### Density and volume per atom across crystals that contain nitrogen

The values in this table are density and volume per atom for 11 crystals that contain nitrogen, calculated in the chgnet package at the CHGNet 0.3.0 level.

| crystal | structure | density (g/cm³) | volume per atom (Å³) |
|---|---|---|---|
| AlB2N3 | Cc | 2.73 | 9.17 |
| Al2BN3 | P3m1 | 3.27 | 9.03 |
| ScAlN2 | P4/mmm | 4.08 | 10.16 |
| ScAlN2 | P4/nmm | 4.09 | 10.16 |
| YSc2N3 | P-3m1 | 4.83 | 12.66 |
| Y2AlN3 | Immm | 5.29 | 12.92 |
| Ga2InN3 | I-4m2 | 6.32 | 12.97 |
| Sc2Hf2InN5 | R-3m | 7.79 | 13.47 |
| HfTi3Nb2N6 | P3m1 | 7.87 | 10.40 |
| Nb5MoN6 | P-6m2 | 8.32 | 10.73 |
| Th2SbN2 | I4/mmm | 9.00 | 22.65 |

On the whole, the density rises along with the volume per atom: where the volume per atom is larger, the density is usually higher too. Y2AlN3 and HfTi3Nb2N6 are a case where the trend breaks. Although Y2AlN3 has the larger volume per atom, at 12.92 Å³ versus 10.40 Å³, its density is lower, at 5.29 g/cm³ versus 7.87 g/cm³. The relation used here is simple. Density equals mean atomic mass over volume per atom, and with u and Å³ as units the factor 1.6605 converts the result to g/cm³. Among the crystals, 5 contain aluminium. Their average density is 3.89 g/cm³, against 7.36 g/cm³ for the rest of the table. Looking at the density, the range runs from 2.73 g/cm³ for AlB2N3 up to 9.00 g/cm³ for Th2SbN2.